## The lattice parameter a and band gap of crystals of space group Fd-3m

Using rSCAN in VASP 6.6.1, we obtain the lattice parameter a and band gap of 6 crystals of space group Fd-3m. The table below lists the results.

```
crystal   a (Å)  band gap (eV)
Al2Si2O7   8.97            4.6
Sn3N4      9.03            1.0
Zr3N4      9.13            1.0
SnS2      10.42            1.5
SnSe2     10.93            0.6
SnTe2     11.74            0.0
```

The band gap and the lattice parameter a largely run against each other: a larger band gap usually comes with a smaller lattice parameter a. SnS2 and Sn3N4 go against this tendency: SnS2 has the larger band gap (1.5 eV against 1.0 eV), yet its lattice parameter a is larger (10.42 Å against 9.03 Å). SnTe2 has the largest lattice parameter a in the table, 11.74 Å, and Al2Si2O7 has the smallest, 8.97 Å.